# Surface energy and ionisation energy computed for films with (11-20) faces

Calculations with PBE in Quantum ESPRESSO 7.5 yielded the surface energy and ionisation energy of 18 films with (11-20) faces, which are listed below.

```
crystal             crystal structure    film  surface energy (J/m²)  ionisation energy (eV)
RbClO3(11-20)                     R3m   6.1 Å                    0.1                    6.49
SnPb2TeS2(11-20)                 P3m1   8.7 Å                    0.2                    4.42
SnPbSeS(11-20)                    R3m  10.7 Å                    0.3                    4.40
Cd5Se2S3(11-20)                  R-3m   4.0 Å                    0.3                    5.38
YAgF4(11-20)                     R-3m   6.0 Å                    0.3                    6.78
Ga2SbP(11-20)                     R3m   4.1 Å                    0.3                    5.19
AlInBiSb(11-20)                   R3m   9.2 Å                    0.4                    4.50
MgZn3SeS3(11-20)                  R3m   5.9 Å                    0.4                    6.03
MgCdS2(11-20)                    P3m1   6.2 Å                    0.4                    6.21
Al4GaSbAs4(11-20)                 R3m   4.1 Å                    0.5                    5.43
Al2Ga2SbAs3(11-20)                R3m   6.2 Å                    0.6                    5.06
AlGa2As3(11-20)                  P3m1   8.1 Å                    0.6                    5.09
Ti2PBr(11-20)                   P-6m2   5.0 Å                    0.8                    4.20
AlGa2P3(11-20)                   P3m1   5.8 Å                    0.9                    5.53
CaCuP(11-20)                 P6_3/mmc   6.1 Å                    1.1                    4.13
ScInO3(11-20)                     R3c  10.9 Å                    1.2                    6.56
AlGaInN3(11-20)                  P3m1   8.2 Å                    1.4                    5.23
SiC2(11-20)                      P3m1   8.8 Å                    2.0                    4.92
```

The surface energy is highest for SiC2(11-20) (2.0 J/m²) and lowest for RbClO3(11-20) (0.1 J/m²). Within this set, the ionisation energy does not vary in any consistent way with the surface energy.